For each of 7 crystals that contain bismuth, the table gives band gap and effective electron mass. These are GLLB-SC results obtained with GPAW 26.7.0. The calculations use structures relaxed earlier with r2SCAN+rVV10.

```
crystal,structure,band gap (eV),electron mass (mₑ)
ScGeBi3Te7,P3m1,1.39,0.21
Bi3SbTe5Se,Cm,0.73,0.14
GeBi3SbTe7,P3m1,0.91,0.15
ScGe2BiTe5,P3m1,1.12,0.29
ScGeBi3S7,P3m1,1.71,0.28
ScGeBi3Se7,P3m1,1.29,0.21
GeBiSbTe4,C2/m,0.85,0.12
```

Effective electron mass: maximum 0.29 mₑ (ScGe2BiTe5), minimum 0.12 mₑ (GeBiSbTe4). In most cases, the larger the band gap, the larger the effective electron mass. The tendency does not hold for ScGeBi3Te7 and ScGe2BiTe5. Although the band gap of ScGeBi3Te7 (1.39 eV) is larger than that of ScGe2BiTe5 (1.12 eV), its effective electron mass (0.21 mₑ) is smaller than that of ScGe2BiTe5 (0.29 mₑ). Crystals that contain antimony (3 of them) average 0.14 mₑ in effective electron mass. The remaining crystals average 0.25 mₑ.